# Computed volume per atom, density of states near the Fermi level and lattice parameter c of crystals with the hcp structure

Listed: 10 crystals with the hcp structure, with their volume per atom, density of states near the Fermi level and lattice parameter c from AM05 calculations in Quantum ESPRESSO.

```
crystal  volume per atom (Å³)  DOS within 0.2 eV of the Fermi level (states/eV per atom)  c (Å)
Y                       31.75                                                        2.0   5.63
Bi                      30.21                                                        0.6   5.91
Sc                      23.93                                                        2.0   5.12
Ta                      18.03                                                        1.2   5.08
Au                      16.97                                                        0.3   4.79
Ti                      16.78                                                        1.1   4.59
Al                      16.21                                                        0.4   4.66
Mo                      15.59                                                        1.3   4.83
Pt                      15.03                                                        1.8   4.68
Co                      10.30                                                        0.8   3.96
```

Y has the largest volume per atom in the table, 31.75 Å³, and Co the smallest, 10.30 Å³. The lattice parameter c tends to be larger where the volume per atom is larger. This does not hold for Ti and Mo. The volume per atom of Ti, 16.78 Å³, exceeds the 15.59 Å³ of Mo, but the lattice parameter c of Ti is smaller: 4.59 Å against 4.83 Å.